### Calculated longitudinal speed of sound and Young's modulus of crystals that contain gallium

For 9 crystals that contain gallium, the longitudinal speed of sound and Young's modulus were calculated with SevenNet-0, using SevenNet 0.13.0, and are collected in the table that follows.

| crystal | structure | longitudinal speed of sound (km/s) | Young's modulus (GPa) |
|---|---|---|---|
| CsGaCl3 | Fm-3m | 3.239 | 28 |
| GaInAg2Se4 | P222_1 | 3.316 | 32 |
| GaInAs2 | I-42d | 3.805 | 54 |
| AlGa2SbAs2 | Imm2 | 4.123 | 56 |
| AlGa2As3 | C222_1 | 4.663 | 75 |
| Al3GaIn6P10 | C2 | 5.113 | 76 |
| Mg2GaIn3O8 | R-3m | 6.120 | 141 |
| ScGa2InO6 | P3m1 | 6.453 | 131 |
| AlGaO3 | R3m | 7.828 | 218 |

In most cases, the crystals whose longitudinal speed of sound is higher are also those whose Young's modulus is higher. Consider, as a counterexample, ScGa2InO6 and Mg2GaIn3O8. The longitudinal speed of sound is 6.453 km/s for ScGa2InO6 and 6.120 km/s for Mg2GaIn3O8, whereas the Young's modulus is 131 GPa and 141 GPa, so the Young's modulus of ScGa2InO6 is lower despite its higher longitudinal speed of sound. Calculations of this kind leave open whether every one of these crystals can be made, and some of them exist only on paper.